Listed below are the formation energy and volume per atom of 9 crystals that contain antimony, as obtained from calculations at the PBE level with the unnamed plane-wave code. It should be added that the mean atomic mass follows from the formula alone and is not an outcome of the calculations.

<table>
<tr><th>crystal</th><th>formation energy (eV/atom)</th><th>volume per atom (Å³)</th><th>mean atomic mass (u)</th></tr>
<tr><td>BaSb2O6 (P-31m)</td><td>-1.862</td><td>16.331</td><td>53.0</td></tr>
<tr><td>CoSb2O4 (P4_2/mbc)</td><td>-1.084</td><td>15.846</td><td>52.3</td></tr>
<tr><td>La4BiSb (Cmcm)</td><td>-0.828</td><td>33.690</td><td>147.7</td></tr>
<tr><td>Al4SbAs2N (R3m)</td><td>-0.248</td><td>21.498</td><td>49.2</td></tr>
<tr><td>Al2SbAs2P (Cm)</td><td>-0.175</td><td>25.099</td><td>59.4</td></tr>
<tr><td>Au2BiSbTe4 (Cc)</td><td>-0.094</td><td>31.260</td><td>154.4</td></tr>
<tr><td>LiAg4Sb2 (R-3m)</td><td>-0.090</td><td>20.823</td><td>97.4</td></tr>
<tr><td>GeBiSbTe4 (I-4m2)</td><td>-0.031</td><td>33.197</td><td>130.5</td></tr>
<tr><td>Li2BSb (Heusler)</td><td>0.394</td><td>15.188</td><td>36.6</td></tr>
</table>

Taken across the table, mean atomic mass and formation energy vary without any evident pattern between them. Among the crystals in the table, Li2BSb has the highest formation energy, at 0.394 eV/atom, and BaSb2O6 has the lowest formation energy, at -1.862 eV/atom.